### Calculated densities of states near the Fermi level of crystals of space group C2/m

We calculated the densities of states near the Fermi level of 9 crystals of space group C2/m with PBEsol, using FLEUR MaX-R8.1, and collected the results in the table below. The crystal structures were relaxed beforehand with r2SCAN. Unlike the other columns, the mean atomic mass needs no calculation. The formula gives it.

```
crystal    DOS within 0.2 eV of the Fermi level (states/eV per atom)  mean atomic mass (u)
VWSi4                                                            0.3                 57.85
Ni3Sn2Sb2                                                        0.4                 93.86
NiCu5                                                            0.4                 62.74
HfNb2MoC4                                                        0.4                 63.54
Ti2SiGe                                                          0.5                 49.11
Ta4Ru2N3                                                         0.6                107.55
ReW7                                                             0.6                184.14
Ta2Cl                                                            0.7                132.45
TaIr5                                                            0.9                190.34
```

The highest density of states near the Fermi level belongs to TaIr5 (0.9 states/eV per atom), the lowest density of states near the Fermi level to VWSi4 (0.3 states/eV per atom). Ordering the crystals by rising density of states near the Fermi level puts them roughly in order of rising mean atomic mass too.

Ti2SiGe and Ni3Sn2Sb2 go against this. Ti2SiGe has the higher density of states near the Fermi level (0.5 states/eV per atom against 0.4 states/eV per atom), yet its mean atomic mass is lower (49.11 u against 93.86 u). Averaged over the 3 crystals that contain tantalum, the density of states near the Fermi level is 0.7 states/eV per atom. For the others it is 0.4 states/eV per atom.